# Table of outward shift of the neighbours and density of states near the Fermi level for point defects in crystals that contain tantalum

The table lists the outward shift of the neighbours and density of states near the Fermi level of 6 point defects in crystals that contain tantalum, calculated with PBEsol in GPAW.

| crystal | crystal structure | defect | mean outward shift of neighbours (Å) | DOS within 0.4 eV of the Fermi level (states/eV per atom) |
|---|---|---|---|---|
| TaNb2Al9 | Immm | Nb vacancy, cell of 35 atoms | 0.0 | 0.22 |
| YScTa2Ga4As4 | C222 | Ta vacancy, cell of 23 atoms | 0.1 | 0.48 |
| TiTaAl6 | P-6m2 | Ta-on-Al antisite (site 1 of 2), cell of 24 atoms | 0.0 | 0.57 |
| TaNbC2 | P-6m2 | Nb vacancy, cell of 35 atoms | 0.2 | 0.59 |
| Sc2Ta2Al3 | P6/mmm | Ta-on-Al antisite, cell of 28 atoms | 0.0 | 0.67 |
| TiTaAl2 | Amm2 | Ta vacancy (site 3 of 3), cell of 23 atoms | 0.0 | 0.72 |

No clear trend connects density of states near the Fermi level with outward shift of the neighbours in this set. The Ta vacancy in TiTaAl2 has the highest density of states near the Fermi level (0.72 states/eV per atom) and the Nb vacancy in TaNb2Al9 the lowest density of states near the Fermi level (0.22 states/eV per atom).